## Point defects in crystals that contain aluminium: defect formation energy and outward shift of the neighbours

The table below lists defect formation energy and outward shift of the neighbours for 9 point defects in crystals that contain aluminium. All values are calculated, using MACE-MPA-0+D3(BJ) in MACE.

```
crystal     crystal structure                                                                 defect  defect formation energy (eV)  mean outward shift of neighbours (Å)
Al3Ga2InN6                 Cm                      In-on-Al antisite (site 3 of 3), cell of 36 atoms                          3.28                                 0.204
Al2Os                  I4/mmm  Os vacancy, −1.6% biaxial strain in the (001) plane, cell of 26 atoms                          2.87                                −0.035
AlB2P3                 Cmc2_1                                            B vacancy, cell of 71 atoms                          1.85                                −0.105
AlGa2Sb3                 P3m1                                           Al vacancy, cell of 23 atoms                          1.45                                −0.290
Al3As2P                  P3m1                                            P vacancy, cell of 23 atoms                          3.57                                −0.278
AlGaIn2O6               P-6m2                             O vacancy (next to 3 Al), cell of 29 atoms                          6.50                                 0.190
Al2Ga3InN6               P3m1                             Ga vacancy (site 2 of 3), cell of 35 atoms                          6.97                                 0.271
AlB3P2N2                   Cm                              B vacancy (site 1 of 3), cell of 31 atoms                          1.45                                −0.614
AlGaCu2O4               P-3m1                                    Cu-on-Al antisite, cell of 32 atoms                          6.53                                 0.095
```

Outward shift of the neighbours and defect formation energy tend to go together. Where the outward shift of the neighbours is larger, the defect formation energy is usually higher too. The Cu-on-Al antisite in AlGaCu2O4 and the In-on-Al antisite in Al3Ga2InN6 are a counterexample. With 0.204 Å against 0.095 Å, the In-on-Al antisite in Al3Ga2InN6 has the larger outward shift of the neighbours. But its defect formation energy is lower: 3.28 eV, against 6.53 eV for the Cu-on-Al antisite in AlGaCu2O4. The Os vacancy in Al2Os and the P vacancy in Al3As2P are another exception. The Os vacancy in Al2Os has the larger outward shift of the neighbours, −0.035 Å against −0.278 Å. Still, its defect formation energy is lower, 2.87 eV against 3.57 eV. The mean outward shift of the neighbours is 0.222 Å for the 3 crystals that contain indium. For all others it is −0.204 Å. The B vacancy in AlB3P2N2 has the smallest outward shift of the neighbours here, −0.614 Å. At the other end is the Ga vacancy in Al2Ga3InN6, with 0.271 Å.

The energies are for neutral defects, with atoms exchanged with the pure elements.